**Volume per atom, minimum optical phonon frequency and maximum zone-centre phonon frequency without LO shift for a set of crystals that contain arsenic**

The following table gathers 10 crystals that contain arsenic, together with their volume per atom, minimum optical phonon frequency and maximum zone-centre phonon frequency without LO shift as calculated at the PET-OMAD-S level in UPET.

```
crystal,volume per atom (Å³),min. optical phonon at Γ (cm⁻¹),"max. phonon at Γ, no LO shift (cm⁻¹)"
InBAsN (R3m),14.78,106.75,950
Na3Cu3AsN (Pmmm),25.71,-306.09,892
Nb6WAs5C2 (P3m1),15.10,53.43,544
Li2Mg3As2Te (P4/mmm),20.04,-99.17,381
K2TiAs2 (Ibam),30.68,59.26,373
Mo6SnAs (Pm-3),15.51,115.78,259
Ga4InSb3As2 (R3m),27.32,28.68,244
Ga4Sb3As (Amm2),27.00,39.77,229
NaSnAs (P6_3mc),26.84,32.35,218
In4Sb3As (Amm2),32.92,34.97,195
```

The volume per atom ranges from 14.78 Å³ for InBAsN up to 32.92 Å³ for In4Sb3As. On the whole, the maximum zone-centre phonon frequency without LO shift falls as the volume per atom rises: where the volume per atom is larger, the maximum zone-centre phonon frequency without LO shift is usually lower. Not every pair follows the trend. Compare K2TiAs2 and NaSnAs: the volume per atom is 30.68 Å³ for K2TiAs2 and 26.84 Å³ for NaSnAs, while the maximum zone-centre phonon frequency without LO shift is 373 cm⁻¹ and 218 cm⁻¹, so here the maximum zone-centre phonon frequency without LO shift is higher for the crystal whose volume per atom is larger. Grouping the crystals gives the following means for the volume per atom: 29.08 Å³ for the 3 that contain antimony, and 21.24 Å³ for the remainder.

A negative number in this table of phonon frequencies does not describe a real vibration with a minus sign but an imaginary frequency, and its presence means the structure would not stay in this form. Whether all of these crystals can be made is not something these calculations reveal, and some exist only on paper.